### Computed values: change in volume per atom, substitution energy and distance to the site's neighbours of oxygen-doped crystals that contain nitrogen

VASP 6.6.1 was used with LDA to calculate the change in volume per atom, substitution energy and distance to the site's neighbours of 8 oxygen-doped crystals that contain nitrogen. The table gives the results.

\begin{tabular}{lrrrrr}
\hline
crystal & crystal structure & defect & change in volume (\%) & substitution energy (eV) & mean distance to neighbours (Å) \\
\hline
TaNb2CN2 & C2 & O-doped, +2.4\% biaxial strain in the (100) plane, cell of 24 atoms & 0.0 & -4.2 & 2.27 \\
YSc2AlN4 & Pmmm & O-doped, cell of 32 atoms & -0.4 & -3.4 & 2.26 \\
Ti2Nb2CN3 & I4/mmm & O-doped, cell of 32 atoms & 0.3 & -1.6 & 2.25 \\
ZrTiN2 & R-3m & O-doped, cell of 32 atoms & 0.1 & -1.8 & 2.25 \\
NbW2C2N & P3m1 & O-doped, cell of 24 atoms & 0.2 & -1.0 & 2.22 \\
InN & wurtzite & O-doped, cell of 36 atoms & 0.5 & -2.5 & 2.21 \\
TaNbVN3 & P3m1 & O-doped, cell of 24 atoms & 0.2 & -1.2 & 2.16 \\
HfWN & P31m & O-doped, cell of 27 atoms & 0.1 & -0.3 & 2.15 \\
\hline
\end{tabular}

In substitution energy, O-doped HfWN leads the table with -0.3 eV. O-doped TaNb2CN2 comes last with -4.2 eV. In most pairs of crystals, the one with the higher substitution energy has the smaller distance to the site's neighbours. Check O-doped Ti2Nb2CN3 and O-doped InN for yourself. O-doped Ti2Nb2CN3 has the higher substitution energy (-1.6 eV, against -2.5 eV for O-doped InN), yet its distance to the site's neighbours (2.25 Å) is larger than that of O-doped InN (2.21 Å).

No charged defects are included. The energies are for atom exchange with the pure elements.